The table below lists the product of resistivity and mean free path, maximum zone-centre phonon frequency without LO shift, formation energy and elastic constant C33 of 9 crystals that contain hafnium. All values were calculated with PBEsol in VASP.

| crystal | resistivity × mean free path (×10⁻¹⁶ Ω m²) | max. phonon at Γ, no LO shift (cm⁻¹) | formation energy (eV/atom) | C33 (GPa) |
|---|---|---|---|---|
| HfTi2C3 (P-3m1) | 23.97 | 695.4 | −0.9160 | 480.5 |
| HfWSi (P3m1) | 18.62 | 430.0 | 0.0141 | 260.7 |
| HfNb2N3 (I4/mmm) | 6.36 | 607.6 | −1.4877 | 594.5 |
| Hf2Au (I4/mmm) | 19.55 | 168.2 | −0.4618 | 190.2 |
| HfPtRuSi2 (I-4m2) | 13.11 | 578.3 | −0.8338 | 382.8 |
| HfNbSi (P3m1) | 12.26 | 410.7 | −0.1745 | 239.9 |
| HfNbGe2 (P4/mmm) | 12.83 | 256.1 | −0.3855 | 340.6 |
| Hf2CO (P-3m1) | 19.18 | 652.5 | −1.8335 | 408.3 |
| HfTi2N3 (P-3m1) | 7.89 | 576.5 | −1.9394 | 491.1 |

In most pairs of crystals, the one with the higher formation energy has the lower elastic constant C33. HfWSi and Hf2Au go against this tendency: HfWSi has the higher formation energy (0.0141 eV/atom against −0.4618 eV/atom), yet its elastic constant C33 is higher, 260.7 GPa against 190.2 GPa. The highest elastic constant C33 in this set belongs to HfNb2N3 (594.5 GPa) and the lowest to Hf2Au (190.2 GPa).